This memo covers 7 crystals of space group P2/m. For each one the table gives the lattice parameter b and maximum zone-centre phonon frequency without LO shift, calculated with r2SCAN+rVV10 in the unnamed plane-wave code.

| crystal | b (Å) | max. phonon at Γ, no LO shift (cm⁻¹) |
|---|---|---|
| TiSnS4 | 3.536 | 360.41 |
| MoSnS4 | 3.458 | 346.88 |
| ZrHf2TiS8 | 3.594 | 344.37 |
| ZrPdS4 | 3.616 | 337.97 |
| ZrSnS4 | 3.658 | 336.47 |
| HfSnS4 | 3.636 | 333.63 |
| ZrPtSe4 | 3.762 | 242.49 |

Sorting the table by lattice parameter b puts most crystals in roughly the reverse order by maximum zone-centre phonon frequency without LO shift, so a larger lattice parameter b usually means a lower maximum zone-centre phonon frequency without LO shift. An example against the trend: TiSnS4 has a larger lattice parameter b than MoSnS4, 3.536 Å compared with 3.458 Å, and still a higher maximum zone-centre phonon frequency without LO shift, 360.41 cm⁻¹ compared with 346.88 cm⁻¹. The lattice parameter b ranges from 3.458 Å for MoSnS4 to 3.762 Å for ZrPtSe4. Mean lattice parameter b: 3.657 Å for the 4 crystals that contain zirconium, 3.543 Å for the others. In TiSnS4 3.536 Å, ZrSnS4 3.658 Å, HfSnS4 3.636 Å, where a single element is replaced by the next one down its group each time, the lattice parameter b neither rises nor falls all the way.